### Calculated volume per atom, density and formation energy for crystals that contain tungsten

We report the volume per atom, density and formation energy of 10 crystals that contain tungsten. All values were computed with r2SCAN in VASP 6.6.1.

| crystal | volume per atom (Å³) | density (g/cm³) | formation energy (eV/atom) |
|---|---|---|---|
| Ta2Co9W (R3m) | 11.517 | 12.93 | −0.02 |
| ZrW3Si8 (Amm2) | 14.669 | 8.18 | −0.05 |
| Ni4WMo3Se16 (C2) | 19.234 | 7.09 | −0.29 |
| WMo7N8 (Cm) | 10.133 | 9.91 | −0.52 |
| V6WN7 (R-3) | 8.910 | 7.82 | −1.03 |
| ZrHfW2S8 (C2/m) | 20.385 | 6.07 | −1.12 |
| Cs2WCl6 (Fm-3m) | 30.297 | 4.03 | −1.60 |
| RbWO3 (cubic perovskite) | 12.594 | 8.37 | −2.23 |
| WO3 (Pbca) | 13.709 | 7.02 | −2.31 |
| TiWO5 (Amm2) | 13.000 | 5.69 | −2.64 |

The volume per atom reaches its maximum of 30.297 Å³ for Cs2WCl6. Its minimum, 8.910 Å³, belongs to V6WN7. We observe an inverse trend between the density and the volume per atom. Exceptions may occur. Compare Ni4WMo3Se16 with TiWO5. The density is higher for Ni4WMo3Se16 (7.09 g/cm³ against 5.69 g/cm³). The volume per atom is larger for Ni4WMo3Se16 (19.234 Å³ against 13.000 Å³). Although its atoms take up more room, Ni4WMo3Se16 is denser than TiWO5. Its atoms are heavier on average, at 82.08 u against 44.53 u. Density equals mean atomic mass over volume per atom. The higher mass of Ni4WMo3Se16 fully accounts for its higher density.